## Results for crystals of space group Immm: mean nearest-neighbour distance and density

For 8 crystals of space group Immm, I calculated the mean nearest-neighbour distance and density with PET-MAD-S 1.6 in UPET, and the results are in the table below. The average atomic mass column needs no calculation beyond the formula itself.

| crystal | mean nearest-neighbour distance (Å) | density (g/cm³) | mean atomic mass (u) |
|---|---|---|---|
| Na3BrCl2 | 2.81 | 2.60 | 36.6 |
| Zr2NbO6 | 2.17 | 6.40 | 41.3 |
| Ge5SeS4 | 2.71 | 4.64 | 57.0 |
| Ni2Mo | 2.53 | 9.80 | 71.1 |
| ZrNbGe2 | 2.69 | 7.60 | 82.3 |
| Pd2Mo | 2.72 | 11.54 | 102.9 |
| WMo3 | 2.74 | 12.34 | 117.9 |
| Pt2Mo | 2.73 | 17.77 | 162.0 |

For these crystals, the mean atomic mass does not follow the mean nearest-neighbour distance in any obvious way. Take Ge5SeS4 and Pt2Mo. Their mean nearest-neighbour distance is almost equal (2.71 Å against 2.73 Å), while their mean atomic mass differs clearly (57.0 u against 162.0 u). In terms of mean nearest-neighbour distance, the range runs from 2.17 Å for Zr2NbO6 up to 2.81 Å for Na3BrCl2. The series Ni2Mo 2.53 Å, Pd2Mo 2.72 Å, Pt2Mo 2.73 Å replaces one element by the next one down its group, and each step raises the mean nearest-neighbour distance.